The table lists the maximum atomic spin moment, outward shift of the neighbours, maximum gap near the Fermi level and maximum shift of a host atom of 6 point defects in crystals that contain aluminium, as calculated with PBE in VASP 6.6.1.

| crystal | crystal structure | defect | max. spin moment of an atom (μB) | mean outward shift of neighbours (Å) | max. gap near the Fermi level (eV) | max. shift of a host atom (Å) |
|---|---|---|---|---|---|---|
| Al2InAs2P | Imm2 | Al-on-As antisite (next to 4 Al), cell of 30 atoms | 0.137 | 0.1 | 0.66 | 0.111 |
| AlInO3 | R3m | In vacancy, cell of 34 atoms | 0.334 | 0.2 | 1.94 | 0.302 |
| Al2AsP | R3m | Al vacancy (next to 4 P), cell of 31 atoms | 0.220 | 0.3 | 1.06 | 0.901 |
| AlNi2SbO6 | R3 | Ni vacancy (site 1 of 2), cell of 39 atoms | 1.485 | 0.1 | 0.74 | 0.137 |
| Al3GaP4 | P-43m | Al-on-P antisite, cell of 32 atoms | 0.160 | 0.2 | 0.34 | 0.182 |
| ZnAl2Se4 | I-4 | Zn vacancy, cell of 34 atoms | 0.221 | -0.1 | 1.90 | 0.102 |

A tendency can be seen for the outward shift of the neighbours to be larger in crystals whose maximum shift of a host atom is larger. Among the listed crystals, 3 contain phosphorus. Their mean outward shift of the neighbours is 0.2 Å, against 0.1 Å for the others.